Here are 9 point defects in crystals that contain strontium with their substitution energy and maximum gap near the Fermi level. None of these numbers were measured. They come from r2SCAN calculations run in VASP 6.6.1.

\begin{tabular}{lrrrr}
\hline
crystal & crystal structure & defect & substitution energy (eV) & max. gap near the Fermi level (eV) \\
\hline
SrSnO3 & Imma & N-doped, cell of 40 atoms & 5.156 & 1.3 \\
BaSrTi2O6 & Amm2 & Ni-doped, cell of 40 atoms & 8.583 & 0.8 \\
SrZn2P2 & P-3m1 & Au-doped, cell of 30 atoms & 1.071 & 0.9 \\
SrTe & rock salt & Hg-doped, cell of 32 atoms & 4.890 & 1.0 \\
SrBi2O6 & P-31m & Ge-doped, cell of 27 atoms & -0.839 & 1.5 \\
SrSe & rock salt & S-doped, cell of 32 atoms & -0.122 & 2.7 \\
Sr3Si2Sb4 & C2/c & S-doped, cell of 36 atoms & -1.141 & 0.8 \\
Sr2TaAlO6 & Fm-3m & Ga-doped, cell of 40 atoms & 3.407 & 4.2 \\
Sr2NbAlO6 & Fm-3m & Pb-doped, cell of 40 atoms & 9.259 & 2.0 \\
\hline
\end{tabular}

- Does the maximum gap near the Fermi level follow the substitution energy here? Not in any clear way.
- Pb-doped Sr2NbAlO6 has the highest substitution energy in the table, at 9.259 eV. S-doped Sr3Si2Sb4 has the lowest, at -1.141 eV.
- The 5 crystals that contain oxygen have a mean substitution energy of 5.113 eV. The others average 1.174 eV.

The defect energies refer to the pure elements as the source and sink of atoms. The defects themselves are neutral.